The table below lists the band gap, formation energy and lattice parameter a of 18 crystals of space group P-31m that contain oxygen, as calculated with r2SCAN in VASP 6.6.1. Unlike the other quantities, the mean atomic mass is not calculated but derived from the chemical formula.

| crystal | band gap (eV) | formation energy (eV/atom) | a (Å) | mean atomic mass (u) |
|---|---|---|---|---|
| BaW2O6 | 0.00 | -2.43 | 5.42 | 67 |
| SrW2O6 | 0.00 | -2.42 | 5.38 | 61 |
| PbSb2O6 | 2.54 | -1.63 | 5.32 | 61 |
| HgSb2O6 | 1.12 | -1.35 | 5.30 | 60 |
| LiGaPb2O6 | 0.00 | -1.29 | 5.39 | 59 |
| LiScPb2O6 | 1.87 | -1.80 | 5.42 | 56 |
| CaW2O6 | 0.00 | -2.41 | 5.11 | 56 |
| LiAlPb2O6 | 0.34 | -1.57 | 5.32 | 54 |
| MgW2O6 | 0.00 | -2.28 | 4.98 | 54 |
| BaSb2O6 | 3.73 | -2.15 | 5.32 | 53 |
| HgAs2O6 | 1.44 | -1.18 | 4.88 | 50 |
| SrSb2O6 | 3.66 | -2.15 | 5.29 | 47 |
| BaMo2O6 | 0.00 | -2.44 | 5.36 | 47 |
| LaCrTeO6 | 0.00 | -2.12 | 5.28 | 46 |
| GeSb2O6 | 1.95 | -1.42 | 5.28 | 46 |
| CaSb2O6 | 3.59 | -2.14 | 5.26 | 42 |
| GaSiO3 | 4.53 | -2.49 | 4.66 | 29 |
| Li3AlGa2O6 | 5.39 | -2.41 | 4.93 | 24 |

The series MgW2O6 4.98 Å, CaW2O6 5.11 Å, SrW2O6 5.38 Å, BaW2O6 5.42 Å, in which one element descends its group, shows a lattice parameter a that increases throughout. In general, the mean atomic mass increases with the lattice parameter a, although the correspondence is not strict. BaMo2O6 departs from this tendency. Its lattice parameter a is larger than that of CaW2O6 (5.36 Å against 5.11 Å), yet its mean atomic mass is lower (47 u against 56 u). Of the crystals in the table, 3 contain gallium. Their mean lattice parameter a is 4.99 Å, while that of the remaining crystals is 5.26 Å.